This record gives calculated formation energy, volume per atom and density for 16 crystals of space group C2/m. The calculations were run in the unnamed code with r2SCAN.

```
crystal     formation energy (eV/atom)  volume per atom (Å³)  density (g/cm³)
BaSr2Ca15                       0.0161                 45.58             1.85
Ca3V2O8                        -3.0780                 12.94             3.46
Ta2S5                          -0.8390                 30.01             4.13
TiMo2SnS8                      -0.7962                 20.58             4.14
Cs2InCuO2                      -0.8736                 30.88             4.27
TiAl4Mo                        -0.3590                 15.31             4.55
Ta2Se5                         -0.5338                 34.39             5.22
Ge4Sn                           0.0347                 25.14             5.41
Sr4AlSbO8                      -2.8556                 13.62             5.46
Ge2Sn                           0.0386                 26.69             5.47
Ti5SnC6                        -0.5209                 10.67             5.58
GaAlN2                         -0.7907                  8.82             5.87
YScGa6N8                       -0.5529                 10.51             6.56
Zr3TiNb2N6                     -1.6469                 11.22             7.29
W2MoSi6                        -0.3664                 13.40             8.71
AlGaW2B2                       -0.2363                 11.55            11.64
```

The density ranged from 1.85 g/cm³ for BaSr2Ca15 to 11.64 g/cm³ for AlGaW2B2. A larger volume per atom mostly went together with a lower density. Ge2Sn and Ca3V2O8 went against this trend. Ge2Sn had the larger volume per atom of the two (26.69 Å³ against 12.94 Å³), yet its density was higher: 5.47 g/cm³ against 3.46 g/cm³. Ge2Sn came out denser than Ca3V2O8 despite a larger volume per atom. With density defined as mean atomic mass over volume per atom, this followed from its heavier atoms, 88 u on average compared with 27 u. Comparing W2MoSi6 with Ti5SnC6 gave one more exception. For W2MoSi6, the volume per atom was larger (13.40 Å³ as opposed to 10.67 Å³), whereas the density was higher (8.71 g/cm³ as opposed to 5.58 g/cm³). Mean atomic masses were 70 u for W2MoSi6 and 36 u for Ti5SnC6. Because density is mean atomic mass divided by volume per atom, these heavier atoms made W2MoSi6 the denser crystal despite its larger volume per atom. The 3 crystals that contain gallium had a mean density of 8.02 g/cm³, the others one of 5.04 g/cm³. Whether each of these crystals could be synthesised was outside what the calculations showed. Some had been proposed only on paper.